### Computed values of volume per atom and density of states near the Fermi level for crystals that contain carbon

The following table holds calculated volume per atom and density of states near the Fermi level for 13 crystals that contain carbon. The calculations used PBE+D3(BJ) and were run in GPAW.

```
crystal       structure  volume per atom (Å³)  DOS within 0.2 eV of the Fermi level (states/eV per atom)
Cd2C       antifluorite                 16.24                                                       0.13
GeC           rock salt                 10.23                                                       0.41
TaBiC2             P3m1                 17.13                                                       0.37
VPC2             P6_3mc                 10.35                                                       0.66
VBiC2              P3m1                 15.32                                                       0.49
Li2Be2TeC          P4mm                 12.28                                                       0.17
TaPC2              P3m1                 13.28                                                       0.26
YCBr               C2/m                 21.03                                                       0.27
MoTeC            Cmc2_1                 16.48                                                       0.53
WTeC             Cmc2_1                 16.50                                                       0.49
Sn2CS2           I4/mmm                 17.78                                                       0.28
SnC3               Pmm2                 12.67                                                       0.14
Y2C2IBr              Cm                 22.46                                                       0.29
```

Of the crystals in the table, VPC2 has the highest density of states near the Fermi level, 0.66 states/eV per atom, and Cd2C the lowest density of states near the Fermi level, 0.13 states/eV per atom. The volume per atom does not follow the density of states near the Fermi level in any recognisable way within this table.